Calculations with PBE in VASP gave the Drude plasma energy, lattice parameter a and Fermi velocity listed here for 11 crystals with the Heusler structure. The mean atomic mass is not a calculated result but follows from the formula.

```
crystal  Drude plasma energy (eV)  a (Å)  mean atomic mass (u)  mean Fermi velocity (×10⁵ m/s)
LiAl2Rh                       7.1  6.033                  41.0                           8.067
Al2CuAg                       8.1  6.244                  56.3                           9.254
LiGa2Rh                       7.2  6.082                  62.3                           7.815
LiMg2Tl                       4.8  6.991                  65.0                           7.560
ScInCu2                       4.8  6.429                  71.7                           6.076
LiPd2Sb                       6.5  6.369                  85.4                           7.773
Mg2AgAu                       8.1  6.621                  88.4                          12.470
MgCd2Ag                       8.0  6.861                  89.2                          13.032
MnPd2Sb                       4.9  6.472                  97.4                           5.556
Cd2AgRh                       6.3  6.595                 108.9                           7.015
NbIrRu2                       5.9  6.243                 121.8                           2.309
```

The Fermi velocity and the Drude plasma energy tend to rise together: a higher Fermi velocity usually goes with a higher Drude plasma energy. LiMg2Tl and NbIrRu2 go against this tendency. The Fermi velocity of LiMg2Tl is higher (7.560 ×10⁵ m/s against 2.309 ×10⁵ m/s), yet its Drude plasma energy is lower: 4.8 eV against 5.9 eV.